### Crystals of three elements and their calculated volume per atom and Fermi velocity

The following table summarises the volume per atom and Fermi velocity of 8 crystals of three elements, each calculated with LDA as implemented in CP2K.

```
crystal  structure  volume per atom (Å³)  mean Fermi velocity (×10⁵ m/s)
Ca2InSb       Amm2                  28.1                            3.65
CuSbSe2       P3m1                  24.7                            4.08
ZnGaCu        Pmmm                  15.2                           10.88
Zr2CN         R-3m                  12.0                            8.37
ZnCuO2        P4mm                  11.1                            5.39
TiMoN2       P-6m2                   9.5                            2.12
MnMoH         P3m1                   9.1                            2.99
B2PN         P-3m1                   7.5                            9.94
```

Among the crystals in the table, Ca2InSb has the largest volume per atom (28.1 Å³) and B2PN has the smallest volume per atom (7.5 Å³). For these crystals, the volume per atom and the Fermi velocity appear to vary independently of each other. For the 3 crystals that contain nitrogen, the mean volume per atom comes to 9.7 Å³. The other crystals give a mean of 17.6 Å³. Volumes calculated with LDA are usually a little smaller than measured volumes. The densities are correspondingly slightly too high.